The table below lists bulk modulus, entropy at 298 K, Grüneisen parameter and mean nearest-neighbour distance for 17 crystals of the Cu3Au type, all calculated with PBEsol in VASP 6.6.1.

| crystal | bulk modulus (GPa) | entropy at 298 K (J/(K·mol of atoms)) | Grüneisen parameter at 300 K | mean nearest-neighbour distance (Å) |
|---|---|---|---|---|
| Al3Rh | 147.55 | 27.00 | 2.4 | 2.718 |
| Li3Cu | 28.02 | 27.66 | 1.2 | 2.752 |
| Ni3Ge | 217.46 | 28.94 | 2.2 | 2.493 |
| TiRh3 | 260.66 | 30.51 | 2.2 | 2.686 |
| Rh3Ir | 321.79 | 31.75 | 2.3 | 2.681 |
| TiIr3 | 328.14 | 32.56 | 2.3 | 2.711 |
| LiPt3 | 212.74 | 32.99 | 2.0 | 2.706 |
| Cu3Ir | 216.77 | 33.17 | 2.1 | 2.578 |
| ScPd3 | 168.62 | 34.69 | 2.2 | 2.789 |
| AgPd3 | 180.27 | 36.06 | 2.2 | 2.767 |
| Al3In | 65.26 | 37.26 | 2.4 | 2.976 |
| Pt3Ru | 303.38 | 37.44 | 2.5 | 2.742 |
| LiGa3 | 54.61 | 37.51 | 1.9 | 2.823 |
| Ag3Rh | 149.14 | 38.54 | 2.3 | 2.815 |
| Au3Pd | 182.89 | 43.50 | 2.8 | 2.848 |
| YIn3 | 62.68 | 44.21 | 1.9 | 3.230 |
| CaLa3 | 26.09 | 52.81 | 0.6 | 3.680 |

The highest bulk modulus in the table belongs to TiIr3 at 328.14 GPa, and the lowest to CaLa3 at 26.09 GPa. Crystals with a larger mean nearest-neighbour distance mostly have a lower bulk modulus, though not in every case. Compare Au3Pd with Li3Cu: Au3Pd has the larger mean nearest-neighbour distance, 2.848 Å against 2.752 Å, while its bulk modulus of 182.89 GPa is higher than the 28.02 GPa of Li3Cu.